**Calculated band gap and layer spacing of sheets that contain antimony**

Below are the band gap and layer spacing of 7 sheets that contain antimony. All values come from optB88-vdW calculations run in CP2K 2026.2.

| crystal | form | band gap (eV) | layer spacing (Å) |
|---|---|---|---|
| BiSbBr6 | 3 layers | 2.41 | 6.36 |
| BiSbTe2Se | 2 layers | 0.51 | 10.30 |
| BiSbTeSe2 | 3 layers | 0.50 | 9.90 |
| Sb2Se3 | turned 180°, Se over Se | 0.45 | 10.62 |
| Sb2S3 | 3 layers | 0.43 | 9.19 |
| GeSb2Te2S2 | 2 layers | 0.00 | 13.40 |
| GeBiSbTe4 | 2 layers | 0.00 | 14.40 |

Crystals with a larger layer spacing mostly have a smaller band gap, though not in every case. The trend does not hold for BiSbTe2Se and Sb2S3. Although BiSbTe2Se has the larger layer spacing (10.30 Å against 9.19 Å), its band gap is larger: 0.51 eV against 0.43 eV. On average, the band gap comes to 0.25 eV for the 4 crystals that contain tellurium, against 1.10 eV for the rest.